Results for crystals that contain lead: longitudinal speed of sound and elastic constant C33

Below: longitudinal speed of sound and elastic constant C33 for 8 crystals that contain lead, as calculated with PET-OMat-S in UPET 0.3.1.

```
crystal    structure  longitudinal speed of sound (km/s)  C33 (GPa)
Si3Pb3N8          R3                                5.16      301.3
Si3Pb3N8         P-6                                4.93      267.4
MgPbTeSe         R3m                                3.40       71.4
SnPbSe2       P4/mmm                                3.33      113.8
Pb3SeS2        P-3m1                                3.27       67.8
SrTiBePb2     P4/nmm                                3.26       86.5
GeSn2Pb3        P3m1                                2.56       54.3
TlPb            R-3m                                2.17       74.1
```

Crystals with a higher longitudinal speed of sound mostly had a higher elastic constant C33 as well. One case ran the other way: MgPbTeSe, with the higher longitudinal speed of sound (3.40 km/s against 3.26 km/s for SrTiBePb2), had an elastic constant C33 of 71.4 GPa, lower than the 86.5 GPa of SrTiBePb2. The comparison of Pb3SeS2 with TlPb likewise gave an exception. With 3.27 km/s, Pb3SeS2 had the higher longitudinal speed of sound (2.17 km/s for TlPb), but its elastic constant C33 (67.8 GPa) was lower than that of TlPb (74.1 GPa). The longitudinal speed of sound was highest for Si3Pb3N8 (R3) (5.16 km/s) and lowest for TlPb (2.17 km/s).